I ran PBE calculations in FLEUR MaX-R8.1 for 8 crystals with the Heusler structure, and the table collects the resulting density of states near the Fermi level and Fermi velocity. All structures were first relaxed with PBEsol, and the calculations start from those.

```
crystal	DOS within 0.2 eV of the Fermi level (states/eV per atom)	mean Fermi velocity (×10⁵ m/s)
LiIn2Ir	0.36	9.041
LiGa2Ir	0.39	8.098
LiAl2Ir	0.39	7.774
Ni2AgSn	0.54	6.402
Be2CoNi	0.36	5.051
V2RuW	0.54	3.099
TiAlNi2	0.85	3.065
FeCoNi2	1.71	1.991
```

Of all the crystals in the table, LiIn2Ir has the highest Fermi velocity, 9.041 ×10⁵ m/s. The lowest Fermi velocity, 1.991 ×10⁵ m/s, belongs to FeCoNi2. The density of states near the Fermi level and the Fermi velocity largely move against each other: the higher the one, the lower the other, as a rule. LiGa2Ir and Be2CoNi break the pattern. With 0.39 states/eV per atom, LiGa2Ir has the higher density of states near the Fermi level (against 0.36 states/eV per atom for Be2CoNi), while its Fermi velocity of 8.098 ×10⁵ m/s is higher than the 5.051 ×10⁵ m/s of Be2CoNi. Averaging the Fermi velocity gives 8.304 ×10⁵ m/s for the 3 crystals that contain iridium and 3.922 ×10⁵ m/s for all the others. The Fermi velocity increases step by step as one element moves down its group: LiAl2Ir 7.774 ×10⁵ m/s, LiGa2Ir 8.098 ×10⁵ m/s, LiIn2Ir 9.041 ×10⁵ m/s.